## Films that contain tin: band gap, ionisation energy and electron affinity

The table below lists the band gap, ionisation energy and electron affinity of 7 films that contain tin, all calculated with HSE06+D3(BJ) in VASP. Before these calculations, all structures had been relaxed with PBEsol.

```
crystal        crystal structure                    film  band gap (eV)  ionisation energy (eV)  electron affinity (eV)
SnO2(001)                      –   8 Å, O at the surface            2.1                    8.42                     6.3
Sn3S2O4(001)                   –   8 Å, S at the surface            1.7                    7.24                     5.5
Cs2SnI6(111)               Fm-3m                  20.0 Å            0.9                    6.27                     5.3
Sn3Se2O4(001)                  –  8 Å, Se at the surface            1.4                    6.48                     5.1
GeSnN2(010)                 Ima2                  11.5 Å            1.2                    4.79                     3.6
MgSnO2(010)               P2_1/m                   7.0 Å            2.7                    5.19                     2.5
SnC(110)             zinc blende         8.9 Å, H-capped            2.6                    5.01                     2.4
```

There is a general tendency for the ionisation energy to be higher where the electron affinity is larger, with some exceptions. One pair that goes against the trend is Cs2SnI6(111) and Sn3Se2O4(001). The electron affinity is 5.3 eV for Cs2SnI6(111) and 5.1 eV for Sn3Se2O4(001), while the ionisation energy is 6.27 eV and 6.48 eV, so the ionisation energy of Cs2SnI6(111) is lower despite its larger electron affinity.

Splitting the table, the 4 crystals that contain oxygen come to a mean ionisation energy of 6.83 eV, and the others to 5.36 eV. SnO2(001) has the highest ionisation energy in the table at 8.42 eV, while GeSnN2(010) has the lowest at 4.79 eV.